We report the maximum atomic spin moment and volume per atom of 17 crystals of space group P4/mmm that contain palladium. All values were computed with PBEsol in GPAW.

| crystal | max. spin moment of an atom (μB) | volume per atom (Å³) |
|---|---|---|
| Fe9CoPd2 | 2.81 | 12.056 |
| FeCo2Pd | 2.76 | 11.891 |
| FePdPt2 | 3.16 | 14.286 |
| Mn2ZnPd | 3.38 | 13.696 |
| MnCoPd6 | 3.72 | 14.087 |
| MnFe6Pd | 2.44 | 11.764 |
| Fe2PdRu | 2.80 | 13.118 |
| FePd | 2.85 | 13.257 |
| CoPd | 1.89 | 12.750 |
| Fe9Pd2Pt | 2.67 | 12.506 |
| TiCu2Pd | 0.52 | 13.460 |
| FeNiPd2 | 3.10 | 12.997 |
| Mn2Pd5Pt | 3.71 | 14.336 |
| BaMnPd2 | 3.87 | 20.081 |
| Fe9NiPd2 | 2.79 | 12.069 |
| Co2NiPd | 1.76 | 11.633 |
| ZnFe2Pd | 2.57 | 12.902 |

Crystals with a larger volume per atom tend to have a larger maximum atomic spin moment. The trend is not strict. Compare TiCu2Pd with Fe9CoPd2. The volume per atom is larger for TiCu2Pd (13.460 Å³ against 12.056 Å³). The maximum atomic spin moment is smaller for TiCu2Pd (0.52 μB against 2.81 μB).